The data set covers 20 crystals that contain hydrogen. For each of them it gives the elastic constant C11, shear modulus and maximum zone-centre phonon frequency without LO shift, calculated with MACE-MPA-0 using MACE. Whether every crystal listed here can actually be made is not something these calculations show, and some are known only on paper.

| crystal | C11 (GPa) | shear modulus (GPa) | max. phonon at Γ, no LO shift (cm⁻¹) |
|---|---|---|---|
| Na3AsH6O7 (R3) | 65.4 | 20.9 | 3155.4 |
| Na3PH6O7 (R3) | 68.1 | 18.8 | 3148.3 |
| Ca2FeH6 (Fm-3m) | 154.8 | 49.0 | 1762.3 |
| FePb2H6 (Fm-3m) | 85.9 | 6.4 | 1642.4 |
| LiCuH2 (P4/mmm) | 153.7 | 39.9 | 1562.0 |
| VH2 (fluorite) | 301.9 | 74.9 | 1332.2 |
| NbH2 (fluorite) | 301.7 | 57.4 | 1321.6 |
| KLaZnH6 (P3m1) | 98.0 | 34.4 | 1291.3 |
| Th2InH4 (I4/mcm) | 162.1 | 55.9 | 1218.8 |
| Ba4AlGa3Si4H4 (P3m1) | 104.2 | 33.1 | 1212.3 |
| Th2GaH4 (I4/mcm) | 167.0 | 56.2 | 1208.7 |
| Cs2ScInH6 (Fm-3m) | 59.9 | 19.3 | 1146.8 |
| LiCdH2 (P4/mmm) | 71.3 | 14.2 | 1065.1 |
| LaCeH6 (R-3m) | 164.7 | 45.2 | 1058.9 |
| Ca8Sb4H2O (I4/mmm) | 87.4 | 30.8 | 1041.8 |
| CsRbH2 (R-3m) | 25.9 | 8.9 | 745.1 |
| CsH (rock salt) | 33.7 | 9.0 | 506.5 |
| NaH (rock salt) | 41.2 | 16.5 | 495.1 |
| KH (rock salt) | 38.8 | 11.8 | 483.3 |
| NiH (rock salt) | 245.7 | 59.3 | 425.1 |

Across the table, a higher elastic constant C11 is mostly found in crystals whose shear modulus is higher. One exception is NaH: its shear modulus is higher than that of FePb2H6 (16.5 GPa against 6.4 GPa), yet its elastic constant C11 is lower, at 41.2 GPa against 85.9 GPa.